## Crystals that contain nitrogen: band gaps

The table below lists the band gaps of 11 crystals that contain nitrogen, calculated with PBE0@PBE in GPAW. Before these calculations, the structures had been relaxed with PBEsol. The mean atomic mass in the table is not a result of the calculations. It follows directly from the formula.

| crystal | structure | band gap (eV) | mean atomic mass (u) |
|---|---|---|---|
| AlPN2 | R3m | 1.48 | 21 |
| Zn2SiGeN4 | Pc | 4.81 | 36 |
| InAlN2 | Pm | 3.54 | 42 |
| Y2AlN3 | I4/mmm | 2.25 | 41 |
| ZnSiN2 | R3m | 2.90 | 30 |
| SrHfC3N6 | R3 | 5.70 | 35 |
| Si5GeN8 | I-4 | 5.89 | 23 |
| AlGaB2N4 | P3m1 | 5.58 | 22 |
| HfSi2N4 | Cc | 3.86 | 42 |
| ZnGa6SiN8 | Pm | 3.83 | 39 |
| ZnGeN2 | Pmc2_1 | 3.40 | 42 |

Comparing the band gap with the mean atomic mass, there is no clear relation between them for this set of crystals. Si5GeN8 has the largest band gap in the table, 5.89 eV, and AlPN2 the smallest, 1.48 eV.